This table holds density of states near the Fermi level and work function for 10 films that contain antimony. The calculations used r2SCAN+SOC as implemented in the unnamed code. The relaxed structures come from r2SCAN.

| crystal | crystal structure | film | DOS within 0.2 eV of the Fermi level (states/eV per atom) | work function (eV) |
|---|---|---|---|---|
| InAu3Sb2(110) | I4/mmm | 11.2 Å | 0.438 | 4.70 |
| Sc2Sb(101) | P4/nmm | 7.3 Å | 0.947 | 2.48 |
| Zr6ZnSb2(10-10) | P-62m | 13.2 Å | 0.930 | 3.67 |
| La2SbTe3(100) | P4/nmm | 11.1 Å | 0.451 | 4.68 |
| Sb3Te2(10-11) | R-3m | 10.9 Å | 0.285 | 4.83 |
| In3SbTe2(100) | Immm | 8.6 Å | 0.259 | 4.50 |
| Nb2SbC(11-20) | P6_3/mmc | 8.3 Å | 0.577 | 4.16 |
| Zr2Sb(100) | I4/mmm | 4.1 Å | 1.275 | 3.62 |
| ThSbTe(100) | P4/nmm | 10.9 Å | 0.420 | 4.05 |
| SrCu2Sb2(110) | P4/nmm | 9.0 Å | 0.414 | 4.07 |

Of all crystals here, Sb3Te2(10-11) has the largest work function (4.83 eV) and Sc2Sb(101) the smallest work function (2.48 eV). The density of states near the Fermi level and the work function mostly run against each other: a higher density of states near the Fermi level usually means a smaller work function. Not all crystals follow this. La2SbTe3(100) has a higher density of states near the Fermi level than SrCu2Sb2(110), 0.451 states/eV per atom against 0.414 states/eV per atom. Its work function, 4.68 eV, is still larger than the 4.07 eV of SrCu2Sb2(110). The mean work function is 4.51 eV for the 4 crystals that contain tellurium and 3.78 eV for the rest.